This table collects calculated electron affinity, minimum direct gap and ionisation energy for 6 films with (110) faces, obtained with PBEsol in SIESTA 5.4.2. The structures were not relaxed with the method used here but with HSE06.

| crystal | crystal structure | film | electron affinity (eV) | minimum direct gap (eV) | ionisation energy (eV) |
|---|---|---|---|---|---|
| HfCu2Se3(110) | C2/m | 11.2 Å | 4.456 | 1.0 | 5.39 |
| AlWO4(110) | C2/m | 9.7 Å | 4.321 | 1.0 | 5.32 |
| Cu2SiS3(110) | Cmc2_1 | 16.3 Å | 3.791 | 1.8 | 5.30 |
| ZnCN2(110) | I-42d | 12.4 Å | 2.642 | 3.7 | 6.04 |
| MgZnSe2(110) | I-42d | 8.2 Å | 3.566 | 2.5 | 6.09 |
| Mg3BN3(110) | P4/mmm | 10.9 Å | 3.116 | 0.9 | 3.67 |

Crystals with a larger minimum direct gap tend to have a higher ionisation energy. An exception appears when Cu2SiS3(110) is compared with HfCu2Se3(110). With a minimum direct gap of 1.8 eV against 1.0 eV, Cu2SiS3(110) has the larger minimum direct gap, while its ionisation energy (5.30 eV) is lower than that of HfCu2Se3(110) (5.39 eV). The values of minimum direct gap span from 3.7 eV for ZnCN2(110) down to 0.9 eV for Mg3BN3(110).